Change in volume per atom and distance to the site's neighbours across a set of point defects in crystals that contain sulfur

In this section we turn to 12 point defects in crystals that contain sulfur, whose change in volume per atom and distance to the site's neighbours were calculated with r2SCAN+rVV10 using the unnamed code and are set out in the table below.

| crystal | crystal structure | defect | change in volume (%) | mean distance to neighbours (Å) |
|---|---|---|---|---|
| WS2 | P6_3/mmc | 25% Br, +2.4% biaxial strain in the (0001) plane | 4.1 | 2.6978 |
| Ag2HgGeTe3S | Cm | Cl-doped, cell of 32 atoms | 2.5 | 2.6280 |
| WMoTe3S | P3m1 | Hf-doped, cell of 24 atoms | 2.4 | 2.6743 |
| TaS2 | R3m | Se-doped, cell of 24 atoms | 1.2 | 2.6153 |
| AlAgS2 | P3m1 | 5.56% Se | 0.9 | 2.4792 |
| Cd4Te3S | Pmm2 | Bi-doped, cell of 32 atoms | 0.3 | 2.8145 |
| WMo3Te4S4 | P3m1 | Re-doped, cell of 36 atoms | -0.1 | 2.5441 |
| MoS2 | P6_3/mmc | C-doped, cell of 24 atoms | -0.5 | 2.0189 |
| Ga2In2Se3S | P3m1 | Zn-doped, cell of 32 atoms | -1.0 | 2.4941 |
| ZrTiSe2S2 | P3m1 | 12.5% As | -1.6 | 2.5862 |
| Ge4TeSeS2 | Pm | 12.5% N | -2.2 | 1.9218 |
| ZnS | zinc blende | 25% Cu | -2.9 | 2.2680 |

The change in volume per atom broadly follows the distance to the site's neighbours, so that crystals whose distance to the site's neighbours is larger tend to have a change in volume per atom that is larger too. A departure from this tendency is seen for Bi-doped Cd4Te3S and Cl-doped Ag2HgGeTe3S. Of the two, Bi-doped Cd4Te3S has the larger distance to the site's neighbours, 2.8145 Å compared with 2.6280 Å, whereas its change in volume per atom, 0.3 %, is smaller than the 2.5 % of Cl-doped Ag2HgGeTe3S. The largest distance to the site's neighbours in the table belongs to Bi-doped Cd4Te3S and the smallest to Ge4TeSeS2 with 12.5% N, the two values being 2.8145 Å and 1.9218 Å.